Here we give the mean nearest-neighbour distance and surface energy of 8 films with (010) faces that contain oxygen. The values come from SevenNet-l3i5 calculations in SevenNet 0.13.0.

| crystal | crystal structure | film | mean nearest-neighbour distance (Å) | surface energy (J/m²) |
|---|---|---|---|---|
| Ba2Bi2Se3O2(010) | C2/m | 4.2 Å | 2.392 | 0.3 |
| Ba2LaNbO6(010) | C2/m | 12.3 Å | 2.186 | 0.9 |
| Mg2SnO4(010) | Pbam | 14.7 Å | 2.013 | 0.9 |
| Y2ScNbO7(010) | Cm | 14.4 Å | 1.977 | 1.2 |
| GeTe2O6(010) | P2_1/c | 10.3 Å | 1.901 | 0.7 |
| SnSiO4(010) | Cmmm | 16.1 Å | 1.858 | 1.2 |
| Ge2N2O(010) | Cmc2_1 | 11.7 Å | 1.786 | 1.6 |
| SiO2(010) | Pna2_1 | 10.7 Å | 1.602 | 1.9 |

Crystals with a larger mean nearest-neighbour distance mostly have a lower surface energy. There are exceptions. Among the departures from this tendency is Ba2LaNbO6(010). Its mean nearest-neighbour distance of 2.186 Å exceeds the 1.901 Å of GeTe2O6(010), whereas its surface energy (0.9 J/m²) is higher than the 0.7 J/m² found for GeTe2O6(010).